Minimum direct gaps of crystals of space group I-4m2

Using PBE+D3(BJ) in GPAW, we calculated the minimum direct gaps of 11 crystals of space group I-4m2, and the results are listed below. For the record, PBEsol was used to relax the crystal structures before these values were calculated. Mean atomic mass needs no calculation of the crystal. It is fixed by the formula.

| crystal | minimum direct gap (eV) | mean atomic mass (u) |
|---|---|---|
| Al2InAsP2 | 1.760 | 50.94 |
| AlIn2Sb2P | 0.268 | 88.52 |
| AlB2Sb3 | 0.244 | 68.98 |
| Si2SnC3 | 1.725 | 35.15 |
| AlGa2Sb3 | 0.444 | 88.62 |
| SiO2 | 6.711 | 20.03 |
| Ga2InP3 | 1.293 | 57.86 |
| AlGa2Sb2P | 0.596 | 73.49 |
| GaIn2P3 | 0.871 | 65.38 |
| AlIn2Sb3 | 0.253 | 103.65 |
| Ga2InAs2P | 0.473 | 72.51 |

Of all entries, SiO2 has the largest minimum direct gap at 6.711 eV, and AlB2Sb3 has the smallest minimum direct gap at 0.244 eV. A higher mean atomic mass mostly comes with a smaller minimum direct gap in this table, though not in every case. Exceptions exist. For AlGa2Sb3, the mean atomic mass is 88.62 u and the minimum direct gap 0.444 eV, for AlB2Sb3 they are 68.98 u and 0.244 eV, so the mean atomic mass of AlGa2Sb3 is higher while its minimum direct gap is larger. On average, the minimum direct gap is 0.361 eV for the 5 crystals that contain antimony, and 2.139 eV for the others.